Here we consider 11 crystals of space group Pm and report their longitudinal speed of sound and density, which were calculated at the PET-OMat-S level with UPET 0.3.1.

```
crystal      longitudinal speed of sound (km/s)  density (g/cm³)
Pd2Ru2Si3Ge                               5.970             8.10
Ni2CuAg3Sn2                               3.579             9.52
Pd3Pt2RuSi3                               4.728            11.28
B4PN3                                    13.417             3.29
Hf2VNiSi4                                 5.086             7.67
Pd3Pt2IrGe3                               4.141            13.23
Si3GeSnC3                                 7.463             4.56
Hf2TiNiSi4                                4.753             7.59
Co2Pt2Si3Ge                               5.211             9.97
CoAgPdSn                                  3.743             9.93
Co3Ni5Si3Ge                               6.144             7.84
```

Among these crystals, Pd3Pt2IrGe3 has the highest density, at 13.23 g/cm³, while B4PN3 has the lowest, at 3.29 g/cm³. On the whole, the longitudinal speed of sound is lower where the density is higher, although the trend is not strict. Among the departures from this tendency is Pd2Ru2Si3Ge. Its density of 8.10 g/cm³ exceeds the 7.59 g/cm³ of Hf2TiNiSi4, whereas its longitudinal speed of sound (5.970 km/s) is higher than the 4.753 km/s found for Hf2TiNiSi4. Averaged over the 3 crystals that contain platinum, the density is 11.49 g/cm³, while the remaining crystals average 7.31 g/cm³.